## Crystals that contain oxygen: band gap and effective hole mass

This table covers 9 crystals that contain oxygen. Its columns give the band gap and effective hole mass, computed with PBE using CP2K. All structures had already been relaxed with PBEsol. The values here were calculated on those structures.

```json
[
  {"crystal": "MgZnCd2O4", "structure": "Pm", "band gap (eV)": 0.538, "hole mass (mₑ)": 0.385},
  {"crystal": "SrZrTiPbO6", "structure": "Pmm2", "band gap (eV)": 2.257, "hole mass (mₑ)": 0.540},
  {"crystal": "Hf2TiO6", "structure": "P-3m1", "band gap (eV)": 1.965, "hole mass (mₑ)": 0.728},
  {"crystal": "Ge3SnO8", "structure": "Immm", "band gap (eV)": 1.188, "hole mass (mₑ)": 1.389},
  {"crystal": "SnSiO4", "structure": "P321", "band gap (eV)": 2.310, "hole mass (mₑ)": 1.494},
  {"crystal": "TaNb2PO10", "structure": "P4mm", "band gap (eV)": 0.397, "hole mass (mₑ)": 1.502},
  {"crystal": "TaNb2SbO10", "structure": "P4mm", "band gap (eV)": 1.024, "hole mass (mₑ)": 1.504},
  {"crystal": "LiTaO3", "structure": "R-3c", "band gap (eV)": 3.334, "hole mass (mₑ)": 1.780},
  {"crystal": "ZnCdGeSnO6", "structure": "R3", "band gap (eV)": 1.479, "hole mass (mₑ)": 2.554}
]
```

Now compare the band gap with the effective hole mass. In this table there is no clear relation between them. In the table, LiTaO3 has the largest band gap. That value is 3.334 eV. At the other end sits TaNb2PO10, with 0.397 eV.